For 7 point defects in crystals that contain iron I give here the change in volume per atom, distance to the site's neighbours and maximum atomic spin moment. The values come from my own calculations with PBEsol, run in VASP.

| crystal | crystal structure | defect | change in volume (%) | mean distance to neighbours (Å) | max. spin moment of an atom (μB) |
|---|---|---|---|---|---|
| Fe3NiB4 | Pm | 25% C | −1.434 | 1.6940 | 0.7 |
| Fe3CoNiPt | P4mm | 8.33% Al | 0.381 | 2.5888 | 2.8 |
| Fe3Co | R-3m | 20% Ni | −0.028 | 2.4386 | 2.4 |
| FeNi | P4/mmm | 12.5% Pt, +0.75% biaxial strain in the (001) plane | 2.269 | 2.5478 | 2.6 |
| FeRh | CsCl type | Ir-doped, cell of 32 atoms | 0.215 | 2.5654 | 3.1 |
| Fe3Re | P6_3/mmc | 25% Cd | 3.510 | 2.5761 | 1.5 |
| Fe2Ni2B3 | C2/c | 8.33% P | 2.428 | 2.2407 | 1.3 |

A larger maximum atomic spin moment mostly goes with a larger distance to the site's neighbours in this table. FeNi with 12.5% Pt has a larger maximum atomic spin moment than Fe3Re with 25% Cd (2.6 μB against 1.5 μB), yet its distance to the site's neighbours is smaller: 2.5478 Å against 2.5761 Å. No crystal here exceeds the maximum atomic spin moment of Ir-doped FeRh, which is 3.1 μB, and none falls below that of Fe3NiB4 with 25% C, which is 0.7 μB.